# Screening results: volume per atom and shear modulus for crystals that contain tellurium

We ran PET-OMAD-S+D3(BJ) calculations in UPET for 16 crystals that contain tellurium. The table gives the resulting volume per atom and shear modulus for each of them.

| crystal | structure | volume per atom (Å³) | shear modulus (GPa) |
|---|---|---|---|
| Mg4Te3Se | Pmm2 | 30.2 | 10.18 |
| In4GeBi2Te | I-42m | 33.7 | 13.19 |
| CuSbTe2 | Pnma | 26.6 | 14.56 |
| ZnCd3Te2Se2 | Pm | 28.5 | 14.99 |
| Al3GaTe2SeS | P3m1 | 25.1 | 16.15 |
| BiSb3Te4Se2 | Pm | 28.5 | 20.61 |
| BiSb3Te2Se4 | R3m | 26.8 | 20.89 |
| Zn4CdTe2Se3 | R3m | 24.7 | 20.92 |
| Sb2TeSeS | R3m | 25.4 | 21.73 |
| ScSbTe2Se | P2_1/m | 27.0 | 24.06 |
| Zn3TeSe2 | P6_3mc | 23.4 | 25.44 |
| Zn6Te2Se3S | C2 | 22.8 | 26.74 |
| Zn6TeSe3S2 | P3m1 | 21.5 | 28.17 |
| MoTeSe | Pmma | 20.8 | 42.25 |
| W4Te3Se5 | P3m1 | 20.3 | 45.84 |
| GaBiTeO6 | P312 | 12.9 | 62.28 |

On the whole, the shear modulus and the volume per atom run against each other: where the shear modulus is higher, the volume per atom tends to be smaller. Not every crystal fits, though. ScSbTe2Se has a shear modulus of 24.06 GPa against 16.15 GPa for Al3GaTe2SeS, but its volume per atom, at 27.0 Å³, is larger than the 25.1 Å³ of Al3GaTe2SeS.

BiSb3Te4Se2 does not follow the tendency either. Its shear modulus of 20.61 GPa is higher than the 14.56 GPa of CuSbTe2, while its volume per atom of 28.5 Å³ is larger than that of CuSbTe2, which is 26.6 Å³. The volume per atom spans from 12.9 Å³ for GaBiTeO6 up to 33.7 Å³ for In4GeBi2Te.